The following table gives densities of states near the Fermi level for 6 crystals that contain zirconium. The values were obtained with LDA, as implemented in Quantum ESPRESSO. Structural relaxation was done separately, with r2SCAN+D3(BJ), before these calculations. The mean atomic mass is derived from the composition and does not depend on the calculations.

```
crystal            mean atomic mass (u)  DOS within 0.2 eV of the Fermi level (states/eV per atom)
ZrTeS2 (Pm)                       70.74                                                      0.098
ZrSe2 (I4_1/amd)                  83.06                                                      0.103
ZrTeSe2 (Pm)                      94.19                                                      0.179
ZrHfSnTe6 (P3m1)                 128.22                                                      0.318
ZrSnTe4 (P-3m1)                  120.06                                                      0.367
ZrReTe2S2 (P-6m2)                 99.46                                                      0.966
```

Crystals with a higher density of states near the Fermi level mostly have a higher mean atomic mass as well. The tendency fails for ZrReTe2S2 and ZrHfSnTe6. Although ZrReTe2S2 has the higher density of states near the Fermi level, 0.966 states/eV per atom against 0.318 states/eV per atom, its mean atomic mass of 99.46 u is lower than the 128.22 u of ZrHfSnTe6. In this set, ZrTeS2 has the lowest density of states near the Fermi level, 0.098 states/eV per atom, and ZrReTe2S2 the highest, 0.966 states/eV per atom.